### Density and density of states near the Fermi level of crystals of two elements

Below are the density and density of states near the Fermi level of 12 crystals of two elements. We calculated them with PBE+D4, using CP2K. Unlike the other values, the mean atomic mass is simply worked out from the formula.

\begin{tabular}{lrrrr}
\hline
crystal & structure & density (g/cm³) & mean atomic mass (u) & DOS within 0.2 eV of the Fermi level (states/eV per atom) \\
\hline
Al4Ag & I4/mmm & 4.47 & 43 & 0.32 \\
ZnAu & CsCl type & 14.02 & 131 & 0.23 \\
LaH2 & fluorite & 5.39 & 47 & 0.29 \\
GaSe & NiAs type & 6.00 & 74 & 0.28 \\
SiC & WC type & 3.77 & 20 & 0.28 \\
MgAl3 & Cmmm & 2.52 & 26 & 0.36 \\
LaS & rock salt & 5.70 & 85 & 0.48 \\
SiC & Cm & 3.07 & 20 & 0.15 \\
NaTl & Fd-3m & 6.87 & 114 & 0.39 \\
GaS & NiAs type & 4.76 & 51 & 0.30 \\
CaAl2 & cubic Laves & 2.49 & 31 & 0.45 \\
GaS & rock salt & 4.82 & 51 & 0.41 \\
\hline
\end{tabular}

Sorting by density of states near the Fermi level does not sort by mean atomic mass. In this set they seem unrelated.